## Computed mean nearest-neighbour distance, Young's modulus and bulk modulus for a set of crystals that contain germanium

The table lists 18 crystals that contain germanium with their mean nearest-neighbour distance, Young's modulus and bulk modulus, calculated with MACE-MPA-0 in MACE. Values of mean atomic mass follow directly from the chemical formula.

```
crystal      structure  mean nearest-neighbour distance (Å)  Young's modulus (GPa)  bulk modulus (GPa)  mean atomic mass (u)
Ge3Sn9O16         C222                                 2.01                   55.3               61.38                  55.1
Si8GeSn2C5          Cm                                 2.01                   93.9               87.22                  37.2
ZrNbSi2Ge2          C2                                 2.67                  252.6              162.81                  64.3
CaMgHfGe2         Cmmm                                 2.75                  122.9               78.55                  77.6
CoIrGe        P6_3/mmc                                 2.48                  204.9              273.30                 107.9
Pd4Si3Ge            R3                                 2.55                   47.4              117.20                  72.8
NiPd2IrGe4          Pm                                 2.47                  128.7              130.80                  94.3
Mg2ZnGeO4         P2/m                                 2.15                  126.3              131.00                  31.3
LaTaGe2O6         C2/m                                 2.03                   97.6               81.92                  56.1
MnGeO4            Cmmm                                 1.91                  270.0              180.93                  31.9
HfNbGe2O8         P422                                 1.88                  204.4              219.49                  45.4
W5Si7Ge3          Fmm2                                 2.61                  423.9              259.66                  88.9
PdPt3SiGe         Pmma                                 2.52                   56.6              181.78                 132.1
Ni3Si2Ge          Pmm2                                 2.36                  168.5              167.43                  50.8
Ti3Pt3Si2Ge        P-6                                 2.51                  177.1              163.27                  95.3
Si2Ge3Pb        C222_1                                 2.47                   62.0               53.46                  80.2
SrGe6N8           Imm2                                 1.90                  119.5               82.46                  42.4
Zr2Ti2Si3Ge         Pm                                 2.55                  221.3              143.86                  54.4
```

Where the Young's modulus is higher, the bulk modulus is mostly higher too. Against the tendency, the bulk modulus of NiPd2IrGe4 is lower than that of PdPt3SiGe (130.80 GPa against 181.78 GPa), although NiPd2IrGe4 has the higher Young's modulus (128.7 GPa against 56.6 GPa). Of all entries, the bulk modulus is highest for CoIrGe, at 273.30 GPa, and lowest for Si2Ge3Pb, at 53.46 GPa.

These results do not establish that every crystal listed can be made. Some have been described only on paper.